Below are calculated values of distance to the site's neighbours and change in volume per atom for 8 point defects in crystals that contain silicon. The calculations used PW91 in VASP 6.6.1.

| crystal | crystal structure | defect | mean distance to neighbours (Å) | change in volume (%) |
|---|---|---|---|---|
| SrPtSi | P2_13 | 25% Ca | 3.64 | -1.778 |
| Si7Ge | P-43m | P-doped, cell of 32 atoms | 2.35 | -1.220 |
| SiGe | R3m | 6.25% P, +0.5% biaxial strain in the (0001) plane | 2.38 | 0.000 |
| Si4Ge7Sn | Cm | 25% P | 2.44 | 0.223 |
| SiGe5Sn2 | P3m1 | Sb-doped, cell of 32 atoms | 2.68 | 0.463 |
| SrAlSi | P-6m2 | Ga-doped, cell of 24 atoms | 2.47 | 1.012 |
| Si3N4 | I-43d | C-doped, cell of 28 atoms | 1.83 | 1.205 |
| V3Si | Pm-3n | 25% Zn | 2.70 | 1.256 |

The change in volume per atom is largest for V3Si with 25% Zn, with 1.256 %. It is smallest for SrPtSi with 25% Ca, with -1.778 %. These data show no clear trend of change in volume per atom with distance to the site's neighbours. P-doped Si7Ge and SiGe with 6.25% P match closely in distance to the site's neighbours (2.35 Å, 2.38 Å). Their change in volume per atom values of -1.220 % and 0.000 % do not.